Using FLEUR with PBE, the band gaps were calculated for 9 crystals of space group Fm-3m, and the results are collected in the table below. Before these calculations, the crystal structures were relaxed with PBEsol, which is another method. The mean atomic mass is included for comparison. It is found from the formula rather than from the calculations.

```
crystal    mean atomic mass (u)  band gap (eV)
Ru3Si                        83            0.0
MnFePd6                      94            0.0
MnFeNi6                      58            0.0
MnFePt6                     160            0.0
K3Sb                         60            0.9
Sr2TiPbO6                    53            2.0
Cs2SnCl6                     66            2.6
Ba2NbAlO6                    49            3.1
BaSrZr2O6                    50            3.3
```

When the crystals are compared, those with a higher mean atomic mass usually show a smaller band gap, though there may be exceptions. Cs2SnCl6 departs from this tendency: its mean atomic mass is higher than that of MnFeNi6 (66 u against 58 u), yet its band gap is larger (2.6 eV against 0.0 eV). For the crystals that contain oxygen, 3 in total, the mean band gap is 2.8 eV. For the rest it is 0.6 eV.